Calculations with MACE-MPA-0, performed in MACE 0.3.16, provide the density and volume per atom of the 11 crystals of space group R-3c that contain oxygen gathered in the following table. Unlike the other columns, the mean atomic mass is fixed by the formula and needs no calculation.

```
crystal	mean atomic mass (u)	density (g/cm³)	volume per atom (Å³)
Sr3Co2O6	43.34	5.52	13.04
MgCO3	16.86	2.90	9.66
HfHgO3	85.42	10.62	13.36
LaCuO3	50.09	7.03	11.84
AlBiO3	56.79	8.44	11.17
V2O3	29.98	4.67	10.65
HfZnO3	58.37	8.04	12.06
Sr3CdPtO6	60.58	6.79	14.80
CdGeO3	46.61	7.19	10.76
AlInO3	37.96	6.15	10.25
YMnO3	38.37	5.43	11.73
```

Crystals with a higher density tend to have a higher mean atomic mass as well. Among the departures from this tendency is AlBiO3. Its density of 8.44 g/cm³ exceeds the 6.79 g/cm³ of Sr3CdPtO6, whereas its mean atomic mass (56.79 u) is lower than the 60.58 u found for Sr3CdPtO6. Density is the mean atomic mass divided by the volume per atom, so heavier atoms can be offset by a larger volume. This is what happens for Sr3CdPtO6, whose volume per atom is 14.80 Å³, compared with 11.17 Å³ for AlBiO3, making Sr3CdPtO6 the less dense crystal.